The table below lists the density of states near the Fermi level and distance to the site's neighbours of 11 point defects in crystals that contain gold, calculated with PBEsol in the unnamed code.

```
crystal     crystal structure                      defect  DOS within 0.4 eV of the Fermi level (states/eV per atom)  mean distance to neighbours (Å)
Ca3Au3Sb2P                P-6                     16.7% S                                                       0.16                             2.94
Ag3Au                  I4/mmm  In-doped, cell of 32 atoms                                                       0.27                             2.90
Au5Sn                     R32  Be-doped, cell of 24 atoms                                                       0.28                             2.92
Au                        fcc  Sc-doped, cell of 27 atoms                                                       0.34                             2.87
In3Au2Sn                  R3m  Cd-doped, cell of 24 atoms                                                       0.34                             2.85
CuAuSn2                  P312                    11.1% Ag                                                       0.36                             2.84
In2Au            antifluorite                    12.5% Ag                                                       0.37                             2.82
Au2PdSn3                 R-3c                    16.7% Ga                                                       0.37                             2.68
MgAu2Sn2Pb                R3m                    7.14% Ge                                                       0.39                             2.67
MnAlFeAu                F-43m  Cu-doped, cell of 32 atoms                                                       0.61                             2.50
TiAu2                  I4/mmm  Hf-doped, cell of 27 atoms                                                       0.65                             2.83
```

- The distance to the site's neighbours and the density of states near the Fermi level tend to move in opposite directions in this table, although not every pair of crystals follows the pattern.
- One exception is Hf-doped TiAu2, whose distance to the site's neighbours of 2.83 Å is larger than the 2.68 Å of Au2PdSn3 with 16.7% Ga, whilst its density of states near the Fermi level, 0.65 states/eV per atom, is higher than 0.37 states/eV per atom.
- In2Au with 12.5% Ag (distance to the site's neighbours 2.82 Å, density of states near the Fermi level 0.37 states/eV per atom) and Hf-doped TiAu2 (distance to the site's neighbours 2.83 Å, density of states near the Fermi level 0.65 states/eV per atom) show that two crystals with nearly equal distance to the site's neighbours can differ clearly in density of states near the Fermi level.